Below are 17 crystals of space group P-1 that contain oxygen, each with its Young's modulus and volume per atom as calculated with SevenNet-l3i5 in SevenNet.

| crystal | Young's modulus (GPa) | volume per atom (Å³) |
|---|---|---|
| NaSb3H2O9 | 42.09 | 13.8 |
| LiNbH3O | 61.46 | 10.5 |
| V2ZnP4O14 | 71.03 | 12.3 |
| NaLiCu2O4 | 81.35 | 11.0 |
| La2FeSiO6 | 101.43 | 11.6 |
| AlInAg2O4 | 107.56 | 13.3 |
| ZrHf3O8 | 113.26 | 11.4 |
| Sr3Cu2PbO6 | 114.77 | 15.0 |
| Gd4Lu3ScO12 | 180.01 | 13.6 |
| Gd4LuSc3O12 | 186.46 | 13.1 |
| ScTaO4 | 208.29 | 11.2 |
| ZrHfSn2O8 | 219.36 | 12.8 |
| Zr2HfSnO8 | 223.32 | 13.0 |
| Hf2TiVO8 | 237.38 | 11.6 |
| HfGeSn2O8 | 240.22 | 11.9 |
| ZrHfGe2O8 | 256.32 | 11.3 |
| Hf2SiSnO8 | 265.47 | 11.4 |

Sorting by Young's modulus does not bring the volume per atom into any clear order. The Young's modulus of ZrHf3O8 is 113.26 GPa, that of Sr3Cu2PbO6 114.77 GPa, close to each other. Yet the volume per atom is 11.4 Å³ for ZrHf3O8 and 15.0 Å³ for Sr3Cu2PbO6.